Calculations with rVV10 in the unnamed plane-wave code gave the distance to the site's neighbours, change in volume per atom and substitution energy listed here for 7 iodine-doped crystals.

| crystal | crystal structure | defect | mean distance to neighbours (Å) | change in volume (%) | substitution energy (eV) |
|---|---|---|---|---|---|
| WMoS4 | P-6m2 | I-doped, cell of 24 atoms | 2.85 | 3.41 | 2.301 |
| GaS | P6_3/mmc | I-doped, cell of 32 atoms | 2.85 | 3.13 | 1.767 |
| TaSe2 | P6_3/mmc | I-doped, cell of 24 atoms | 2.91 | 1.86 | −0.202 |
| HfSe2 | CdI2 type | I-doped, cell of 27 atoms | 3.00 | 1.62 | 0.241 |
| BiSbTeSe2 | R3m | I-doped, cell of 35 atoms | 3.40 | 1.18 | −0.376 |
| Bi2Te2S | R-3m | I-doped, cell of 35 atoms | 3.28 | 1.10 | −0.245 |
| W3MoSe8 | P-6m2 | I-doped, cell of 48 atoms | 2.84 | 0.84 | 1.626 |

Where the substitution energy is higher, the distance to the site's neighbours is mostly smaller. I-doped WMoS4 and I-doped W3MoSe8 go against this tendency. The substitution energy of I-doped WMoS4 is higher (2.301 eV against 1.626 eV), yet its distance to the site's neighbours is larger: 2.85 Å against 2.84 Å.

Defect energies are for neutral defects, with atoms exchanged with the pure elements.